### Results for crystals of space group Pca2_1, lattice parameter a and density

For 7 crystals of space group Pca2_1 I computed the lattice parameter a and density with PET-OMat-S+D3(BJ) in UPET 0.3.1, and the results are collected in the table below.

<table>
<tr><th>crystal</th><th>a (Å)</th><th>density (g/cm³)</th></tr>
<tr><td>LiSiNO</td><td>5.1767</td><td>2.8</td></tr>
<tr><td>ZrSe2</td><td>6.6582</td><td>6.1</td></tr>
<tr><td>CdHgS2</td><td>7.2267</td><td>6.1</td></tr>
<tr><td>IrSbS</td><td>6.0394</td><td>10.4</td></tr>
<tr><td>HfO2</td><td>5.2302</td><td>10.5</td></tr>
<tr><td>IrSbSe</td><td>6.1947</td><td>11.0</td></tr>
<tr><td>IrSbTe</td><td>6.4061</td><td>11.2</td></tr>
</table>

The density does not follow the lattice parameter a in any clear way in this set. For LiSiNO and HfO2 the lattice parameter a is practically the same (5.1767 Å and 5.2302 Å), whereas the density comes out at 2.8 g/cm³ and 10.5 g/cm³ respectively.